For 12 crystals of space group Pm-3m, the elastic constant C12, Debye temperature and elastic constant C44 given here were obtained from SevenNet-l3i5 calculations carried out with SevenNet 0.13.0.

| crystal | C12 (GPa) | elastic Debye temperature (K) | C44 (GPa) |
|---|---|---|---|
| LaB6 | 81 | 648.10 | 59 |
| InFe3C | 215 | 373.07 | 47 |
| Ca3PbO | 41 | 302.00 | 36 |
| Ca3MgO | 22 | 348.07 | 27 |
| Sr3PbO | 20 | 201.89 | 20 |
| Ba3PbO | 28 | 164.05 | 17 |
| La3ScO | 45 | 201.22 | 16 |
| La3GaO | 46 | 191.85 | 16 |
| La3ZrO | 46 | 184.50 | 14 |
| Se | 66 | 157.26 | 7 |
| Te | 33 | 110.75 | 3 |
| CoNi3Cu8 | 125 | 72.87 | 3 |

The elastic constant C44 and the Debye temperature tend to rise together: where the elastic constant C44 is higher, the Debye temperature is mostly higher too. Ba3PbO and La3ScO go against this: Ba3PbO has the higher elastic constant C44 of the two (17 GPa against 16 GPa), yet its Debye temperature is lower (164.05 K against 201.22 K). In the series Ca3PbO 36 GPa, Sr3PbO 20 GPa, Ba3PbO 17 GPa, each step down the group brings a decrease in the elastic constant C44.